### Crystals of three elements: volume per atom and maximum zone-centre phonon frequency without LO shift

The volume per atom and maximum zone-centre phonon frequency without LO shift of 11 crystals of three elements were computed at the r2SCAN+D3(BJ)-ATM level with the unnamed code. The table below collects the results.

| crystal | volume per atom (Å³) | max. phonon at Γ, no LO shift (cm⁻¹) |
|---|---|---|
| Y2CdS4 (spinel) | 25.13 | 341.0 |
| LiTaS3 (R3c) | 18.82 | 468.2 |
| CdH2O2 (P-3m1) | 9.81 | 3778.6 |
| Zn4SeS3 (P3m1) | 20.11 | 342.6 |
| Au2BrCl (I4_1md) | 26.53 | 303.2 |
| Au2IBr (I4_1md) | 31.55 | 221.9 |
| MgZn3O4 (P3m1) | 11.73 | 608.5 |
| TiSnO4 (I4_1md) | 11.21 | 786.9 |
| ScAuO2 (P6_3/mmc) | 13.70 | 700.3 |
| WSeS (Pm) | 19.51 | 424.5 |
| GaInS2 (R3m) | 23.97 | 329.5 |

Crystals with a higher maximum zone-centre phonon frequency without LO shift mostly had a smaller volume per atom. Against this tendency, the volume per atom of Y2CdS4 (25.13 Å³) was larger than that of GaInS2 (23.97 Å³), even though its maximum zone-centre phonon frequency without LO shift was higher (341.0 cm⁻¹ against 329.5 cm⁻¹). Of the entries, 4 contain oxygen. Their mean maximum zone-centre phonon frequency without LO shift was 1468.6 cm⁻¹, compared with 347.3 cm⁻¹ for the others.